Computed surface energy, minimum direct gap, ionisation energy and mean nearest-neighbour distance, films with (110) faces

This table gives calculated surface energy, minimum direct gap, ionisation energy and mean nearest-neighbour distance of 16 films with (110) faces. The calculations were done with PBE in CP2K 2026.2.

```json
[
  {"crystal": "Cd2As2O7(110)", "crystal structure": "C2/m", "film": "5.6 Å", "surface energy (J/m²)": 0.5, "minimum direct gap (eV)": 1.951, "ionisation energy (eV)": 7.455, "mean nearest-neighbour distance (Å)": 1.8233},
  {"crystal": "BAs(110)", "crystal structure": "zinc blende", "film": "15.2 Å", "surface energy (J/m²)": 1.4, "minimum direct gap (eV)": 1.506, "ionisation energy (eV)": 5.125, "mean nearest-neighbour distance (Å)": 2.0663},
  {"crystal": "TiO2(110)", "crystal structure": "I4_1/amd", "film": "5.3 Å", "surface energy (J/m²)": 0.9, "minimum direct gap (eV)": 2.786, "ionisation energy (eV)": 7.238, "mean nearest-neighbour distance (Å)": 1.8209},
  {"crystal": "TiSnS4(110)", "crystal structure": "Imma", "film": "7.6 Å", "surface energy (J/m²)": 0.3, "minimum direct gap (eV)": 0.566, "ionisation energy (eV)": 6.305, "mean nearest-neighbour distance (Å)": 2.4115},
  {"crystal": "CdSe(110)", "crystal structure": "zinc blende", "film": "4.4 Å", "surface energy (J/m²)": 0.2, "minimum direct gap (eV)": 2.008, "ionisation energy (eV)": 5.776, "mean nearest-neighbour distance (Å)": 2.6155},
  {"crystal": "CsTlBrCl(110)", "crystal structure": "P4mm", "film": "10.3 Å", "surface energy (J/m²)": 0.1, "minimum direct gap (eV)": 3.175, "ionisation energy (eV)": 5.233, "mean nearest-neighbour distance (Å)": 3.1764},
  {"crystal": "AlSb(110)", "crystal structure": "zinc blende", "film": "13.2 Å", "surface energy (J/m²)": 0.6, "minimum direct gap (eV)": 1.341, "ionisation energy (eV)": 4.933, "mean nearest-neighbour distance (Å)": 2.6891},
  {"crystal": "CaO(110)", "crystal structure": "rock salt", "film": "3.4 Å", "surface energy (J/m²)": 1.2, "minimum direct gap (eV)": 2.446, "ionisation energy (eV)": 3.841, "mean nearest-neighbour distance (Å)": 2.1734},
  {"crystal": "SiO2(110)", "crystal structure": "rutile", "film": "12.0 Å", "surface energy (J/m²)": 1.1, "minimum direct gap (eV)": 3.771, "ionisation energy (eV)": 8.104, "mean nearest-neighbour distance (Å)": 1.7402},
  {"crystal": "InSb(110)", "crystal structure": "zinc blende", "film": "4.7 Å", "surface energy (J/m²)": 0.3, "minimum direct gap (eV)": 1.328, "ionisation energy (eV)": 4.823, "mean nearest-neighbour distance (Å)": 2.8367},
  {"crystal": "YPbPSe(110)", "crystal structure": "P4/mmm", "film": "11.8 Å", "surface energy (J/m²)": 0.4, "minimum direct gap (eV)": 0.256, "ionisation energy (eV)": 3.531, "mean nearest-neighbour distance (Å)": 2.8434},
  {"crystal": "Y2Si2O7(110)", "crystal structure": "C2/m", "film": "10.7 Å", "surface energy (J/m²)": 0.9, "minimum direct gap (eV)": 4.252, "ionisation energy (eV)": 6.338, "mean nearest-neighbour distance (Å)": 1.7487},
  {"crystal": "AgGaS2(110)", "crystal structure": "I-42d", "film": "6.1 Å", "surface energy (J/m²)": 0.4, "minimum direct gap (eV)": 2.001, "ionisation energy (eV)": 5.938, "mean nearest-neighbour distance (Å)": 2.3119},
  {"crystal": "AlAs(110)", "crystal structure": "zinc blende", "film": "10.1 Å", "surface energy (J/m²)": 0.7, "minimum direct gap (eV)": 1.318, "ionisation energy (eV)": 5.380, "mean nearest-neighbour distance (Å)": 2.4649},
  {"crystal": "InAs(110)", "crystal structure": "zinc blende", "film": "4.4 Å", "surface energy (J/m²)": 0.4, "minimum direct gap (eV)": 1.575, "ionisation energy (eV)": 5.150, "mean nearest-neighbour distance (Å)": 2.6300},
  {"crystal": "TaBiO4(110)", "crystal structure": "I4_1/amd", "film": "5.3 Å", "surface energy (J/m²)": 0.5, "minimum direct gap (eV)": 3.064, "ionisation energy (eV)": 7.526, "mean nearest-neighbour distance (Å)": 1.9174}
]
```

SiO2(110) and YPbPSe(110) mark the two ends of the range in ionisation energy, with 8.104 eV and 3.531 eV. A larger mean nearest-neighbour distance tends to come with a lower ionisation energy. CsTlBrCl(110) and CaO(110) go against this. CsTlBrCl(110) has the larger mean nearest-neighbour distance (3.1764 Å against 2.1734 Å), yet its ionisation energy, 5.233 eV, is higher than that of CaO(110), 3.841 eV. A mean ionisation energy of 6.750 eV holds for the 6 crystals that contain oxygen. The rest average 5.219 eV.